For 9 point defects in crystals that contain sulfur, we calculated the gap between filled and empty levels and maximum atomic spin moment with PBE, using SIESTA. The results are collected in the table below. The crystal structures had been relaxed with PBEsol before these calculations.

```
crystal    crystal structure                               defect  gap between filled and empty levels (eV)  max. spin moment of an atom (μB)
LiHS                    Ama2         Li vacancy, cell of 47 atoms                                      0.73                             0.411
SiSnSe2S2                 C2                               25% Cl                                      0.07                             0.333
Sb2S2IBr                   –                        25% Se, sheet                                      0.03                             0.288
TiNiBi2S6                 R3           Pb-doped, cell of 40 atoms                                      0.00                             1.053
InCo3SnS2               R-3m  Co-on-In antisite, cell of 28 atoms                                      0.00                             2.278
Mo2TeSeS2                  –                        25% Fe, sheet                                      0.00                             1.897
Na2Cd3S4               P-43m           Pt-doped, cell of 36 atoms                                      0.00                             0.549
Mn2SiS4                 Pnma           Al-doped, cell of 28 atoms                                      0.00                             4.343
Zn6TeSeS4               P3m1           Sb-doped, cell of 36 atoms                                      0.00                             0.516
```

- In general, the gap between filled and empty levels is smaller where the maximum atomic spin moment is larger, with some exceptions.
- Compared with Sb2S2IBr with 25% Se, the Li vacancy in LiHS has a larger maximum atomic spin moment (0.411 μB versus 0.288 μB) but a gap between filled and empty levels that is larger (0.73 eV versus 0.03 eV), contrary to the general tendency.
- Of all entries, Al-doped Mn2SiS4 shows the largest maximum atomic spin moment and Sb2S2IBr with 25% Se the smallest, at 4.343 μB and 0.288 μB respectively.